Density, Debye temperature and elastic constant C44 across a set of crystals of space group R3m

The 9 crystals of space group R3m in the following table are characterised by their density, Debye temperature and elastic constant C44, each value being the result of a calculation with EAM in LAMMPS.

```json
[
  {"crystal": "Al3CoNi", "density (g/cm³)": 5.02, "elastic Debye temperature (K)": 489.48, "C44 (GPa)": 54.3},
  {"crystal": "CoNi2Pd", "density (g/cm³)": 9.66, "elastic Debye temperature (K)": 362.24, "C44 (GPa)": 53.6},
  {"crystal": "Fe2CoNi2", "density (g/cm³)": 8.54, "elastic Debye temperature (K)": 377.14, "C44 (GPa)": 47.7},
  {"crystal": "Ti3Cu7Mo3", "density (g/cm³)": 7.95, "elastic Debye temperature (K)": 369.39, "C44 (GPa)": 42.2},
  {"crystal": "Fe2CoNi", "density (g/cm³)": 8.40, "elastic Debye temperature (K)": 345.76, "C44 (GPa)": 40.5},
  {"crystal": "CoCuAg2", "density (g/cm³)": 9.63, "elastic Debye temperature (K)": 280.65, "C44 (GPa)": 36.1},
  {"crystal": "Al2CuAg", "density (g/cm³)": 5.97, "elastic Debye temperature (K)": 325.44, "C44 (GPa)": 32.3},
  {"crystal": "Al2Cu4Pt", "density (g/cm³)": 8.88, "elastic Debye temperature (K)": 263.78, "C44 (GPa)": 30.6},
  {"crystal": "TiAl2Cu", "density (g/cm³)": 4.31, "elastic Debye temperature (K)": 356.49, "C44 (GPa)": 27.4}
]
```

The Debye temperature and the elastic constant C44 tend to go together: where the Debye temperature is higher, the elastic constant C44 is mostly higher as well. The tendency does not hold everywhere. Compared with CoCuAg2, TiAl2Cu has the higher Debye temperature (356.49 K against 280.65 K) but an elastic constant C44 that is lower, 27.4 GPa against 36.1 GPa. The highest elastic constant C44 in the table belongs to Al3CoNi and the lowest to TiAl2Cu, the two values being 54.3 GPa and 27.4 GPa.